Minimum direct gap and mean nearest-neighbour distance of crystals of space group Cmmm

Each of the 9 crystals of space group Cmmm in the table was calculated with PBEsol in VASP 6.6.1, and the columns give the minimum direct gap and mean nearest-neighbour distance that came out.

```
crystal     minimum direct gap (eV)  mean nearest-neighbour distance (Å)
Al7GaN8                         3.8                                2.017
Mg5ZnO6                         3.8                                2.102
KTaO3                           2.7                                2.132
Na3BiO4                         0.9                                2.222
Ba2SrZr3O9                      3.4                                2.251
Sr2OF2                          3.1                                2.453
Mg5ZnSe6                        0.8                                2.690
CsSbI4                          1.4                                3.112
Cs6BrCl5                        4.8                                3.535
```

We looked for a trend between the minimum direct gap and the mean nearest-neighbour distance here and found none worth stating.